### Mean nearest-neighbour distance and surface energy of films with (100) faces

The table covers 10 films with (100) faces. Its columns give the mean nearest-neighbour distance and surface energy, computed with MACE-MPA-0 in MACE.

```
crystal         crystal structure    film  mean nearest-neighbour distance (Å)  surface energy (J/m²)
W4Mo(100)                    C2/m   6.4 Å                                 2.63                  3.561
ZrGe(100)                    Pnma   7.0 Å                                 2.66                  1.899
NbAl5Ni2(100)              I4/mmm   7.9 Å                                 2.47                  1.724
ZrO2(100)                P4_2/nmc   5.4 Å                                 2.10                  1.493
Ga3Co(100)               P4_2/mnm  15.7 Å                                 2.38                  1.390
ZrTe(100)                    Pnma   7.4 Å                                 2.88                  0.853
HfTiO4(100)               P-42_1m   9.5 Å                                 1.90                  0.791
GaIn2As2P(100)               Imm2   6.3 Å                                 2.47                  0.513
Na3In(100)                 I4/mmm   9.7 Å                                 3.30                  0.257
MgHg4S5(100)                I-4m2   4.1 Å                                 2.47                  0.163
```

There is no clear link between surface energy and mean nearest-neighbour distance in this table. Of all the crystals here, Na3In(100) has the largest mean nearest-neighbour distance: 3.30 Å. At the other end sits HfTiO4(100), with 1.90 Å.